### Calculated surface energy and mean nearest-neighbour distance for films with (100) faces

We calculated surface energy and mean nearest-neighbour distance for 11 films with (100) faces with PET-OMAD-S, using UPET 0.3.1. The table gives the results.

```
crystal       crystal structure    film  surface energy (J/m²)  mean nearest-neighbour distance (Å)
TaV(100)                   Cmmm   9.7 Å                   2.65                               2.5699
Al4CuRu(100)               I422  12.0 Å                   1.82                               2.4884
CuAgRu(100)                I4mm   3.9 Å                   1.75                               2.4783
MgPb(100)                  C2/m  21.9 Å                   0.43                               3.1400
PdPtSi2(100)             Pmn2_1   3.6 Å                   1.43                               2.3908
TiSi2(100)                 Cmcm   5.3 Å                   2.15                               2.4804
In2BAs3(100)               Imm2   3.9 Å                   0.42                               2.2200
Ti2N(100)                rutile  12.3 Å                   2.54                               2.0422
RhTe2(100)                 Pnnm   5.4 Å                   1.07                               2.5428
Pt3W(100)                I4/mmm   5.9 Å                   2.64                               2.6844
SnPb4S5(100)             I4/mmm   6.3 Å                   0.62                               2.7437
```

The mean nearest-neighbour distance and the surface energy show no clear relation in this table.